### Density of states near the Fermi level, density and net spin moment per atom of crystals of three elements

This table covers 11 crystals of three elements. It gives their density of states near the Fermi level, density and net spin moment per atom, calculated with r2SCAN. The program was VASP. The mean atomic mass is taken directly from the formula.

<table>
<tr><th>crystal</th><th>structure</th><th>DOS within 0.2 eV of the Fermi level (states/eV per atom)</th><th>density (g/cm³)</th><th>mean atomic mass (u)</th><th>net moment per atom (μB)</th></tr>
<tr><td>SrMnPb2</td><td>I4/mmm</td><td>0.5</td><td>7.58</td><td>139.2</td><td>1.0</td></tr>
<tr><td>SmGa3Au</td><td>I-4m2</td><td>0.9</td><td>9.27</td><td>111.3</td><td>1.1</td></tr>
<tr><td>SrMnSn2</td><td>I4/mmm</td><td>0.5</td><td>5.43</td><td>95.0</td><td>1.0</td></tr>
<tr><td>FeCoPd2</td><td>Heusler</td><td>1.7</td><td>10.03</td><td>81.9</td><td>1.5</td></tr>
<tr><td>HfCrN2</td><td>P4/mmm</td><td>0.3</td><td>10.15</td><td>64.6</td><td>0.8</td></tr>
<tr><td>AlCoAg</td><td>half-Heusler</td><td>1.0</td><td>6.18</td><td>64.6</td><td>0.6</td></tr>
<tr><td>TiIrO3</td><td>R3c</td><td>0.5</td><td>8.85</td><td>57.6</td><td>0.2</td></tr>
<tr><td>Mn5AlSi4</td><td>P4/mmm</td><td>0.4</td><td>5.91</td><td>41.4</td><td>0.7</td></tr>
<tr><td>Ti4CrN5</td><td>I4/m</td><td>0.4</td><td>5.52</td><td>31.3</td><td>0.2</td></tr>
<tr><td>Fe3SO6</td><td>R3</td><td>0.5</td><td>4.11</td><td>29.6</td><td>0.4</td></tr>
<tr><td>TiVO3</td><td>cubic perovskite</td><td>0.6</td><td>4.40</td><td>29.4</td><td>0.6</td></tr>
</table>

As a rule, the mean atomic mass is higher where the net spin moment per atom is larger. The rule is not strict. Not every pair fits. For TiVO3 the net spin moment per atom is 0.6 μB and the mean atomic mass is 29.4 u. For TiIrO3 they are 0.2 μB and 57.6 u. The mean atomic mass of TiVO3 is lower, although its net spin moment per atom is larger.

The tendency also fails for FeCoPd2 compared with SrMnPb2. FeCoPd2 has the larger net spin moment per atom (1.5 μB against 1.0 μB). Its mean atomic mass is nevertheless lower (81.9 u against 139.2 u). Crystals that contain titanium: 3 entries, mean net spin moment per atom 0.3 μB. All others: mean net spin moment per atom 0.9 μB.